# Calculated mean nearest-neighbour distance and surface energy for films with (100) faces

Here you will find calculated values of the mean nearest-neighbour distance and surface energy for 9 films with (100) faces. The calculations were done with PET-MAD-S 1.6 in UPET.

\begin{tabular}{lrrrr}
\hline
crystal & crystal structure & film & mean nearest-neighbour distance (Å) & surface energy (J/m²) \\
\hline
RuWO4(100) & Cmmm & 10.2 Å & 1.908 & 1.736 \\
HfTiN(100) & Cmmm & 3.5 Å & 2.129 & 2.259 \\
Cs2IF(100) & P4/mbm & 8.7 Å & 3.078 & 0.141 \\
YB4(100) & P4/mbm & 7.1 Å & 1.873 & 2.506 \\
Ti2Si3Ge(100) & C2 & 8.5 Å & 2.523 & 1.760 \\
NbWSi2Ge2(100) & C2/m & 4.1 Å & 2.529 & 1.506 \\
Al5As4P(100) & I-4m2 & 4.0 Å & 2.364 & 0.692 \\
GaInSbAs(100) & Pmm2 & 15.3 Å & 2.595 & 0.477 \\
MgHg4Te5(100) & I-4m2 & 6.9 Å & 2.786 & 0.250 \\
\hline
\end{tabular}

YB4(100) has the highest surface energy in this set, 2.506 J/m², while Cs2IF(100) has the lowest, 0.141 J/m². The mean nearest-neighbour distance and the surface energy tend to run in opposite directions here: a larger mean nearest-neighbour distance usually comes with a lower surface energy. HfTiN(100) and RuWO4(100) go against this tendency. The mean nearest-neighbour distance of HfTiN(100) (2.129 Å) is larger than that of RuWO4(100) (1.908 Å), yet its surface energy (2.259 J/m²) is higher than the surface energy of RuWO4(100) (1.736 J/m²).